The table below lists the lattice parameter a and density of 8 crystals of space group P-3m1 that contain phosphorus, calculated with PBE in Quantum ESPRESSO 7.5.

| crystal | a (Å) | density (g/cm³) |
|---|---|---|
| Mo4BP2C | 3.20 | 7.61 |
| AlMo4P2C | 3.11 | 7.14 |
| V4Ga2PN | 3.10 | 6.07 |
| NbMnP2 | 3.32 | 6.02 |
| BaCd2P2 | 4.45 | 5.39 |
| CaCd2P2 | 4.31 | 4.79 |
| BaMg2P2 | 4.39 | 3.24 |
| MgBe2P2 | 3.65 | 2.42 |

- The lattice parameter a ranges from 3.10 Å for V4Ga2PN to 4.45 Å for BaCd2P2.
- For most pairs of crystals in the table, the one with the larger lattice parameter a has the lower density.
- BaCd2P2 and MgBe2P2 go against this tendency. BaCd2P2 has the larger lattice parameter a of the two (4.45 Å against 3.65 Å). Yet its density is higher: 5.39 g/cm³ against 2.42 g/cm³.
- Mo4BP2C and V4Ga2PN likewise do not follow the tendency. Mo4BP2C shows the larger lattice parameter a, 3.20 Å compared with 3.10 Å for V4Ga2PN, but its density, 7.61 g/cm³, is higher than the 6.07 g/cm³ of V4Ga2PN.